Computed effective electron mass and elastic constant C11 of crystals of four elements

The values of effective electron mass and elastic constant C11 in the table come from PBE calculations in VASP 6.6.1 on 12 crystals of four elements.

| crystal | structure | electron mass (mₑ) | C11 (GPa) |
|---|---|---|---|
| GaPb2SbO6 | P4/mmm | 0.20 | 272.63 |
| K2Ca2SbAs | P4mm | 0.23 | 41.07 |
| BaLiPdH3 | P6_3/mmc | 0.41 | 72.43 |
| SrLi4S2Br2 | P4/mmm | 0.65 | 54.66 |
| SrMgTeSe | R3m | 0.17 | 66.44 |
| Rb2CaZnBr6 | Fm-3m | 0.32 | 37.67 |
| CsBa2AsBr2 | P-6m2 | 0.29 | 33.56 |
| Mg2ZrTiO6 | P4/mmm | 0.27 | 263.60 |
| CsPbBr2Cl | P4/mmm | 0.23 | 44.02 |
| Ga5InAs3P3 | P3m1 | 0.04 | 126.51 |
| Ba2SrTi3O9 | P3m1 | 1.31 | 236.09 |
| BaSn2PbO6 | P4/mmm | 0.20 | 249.67 |

We find no clear link between the elastic constant C11 and the effective electron mass in this set. The mean elastic constant C11 reaches 255.50 GPa among the 4 crystals that contain oxygen and 59.55 GPa among the rest.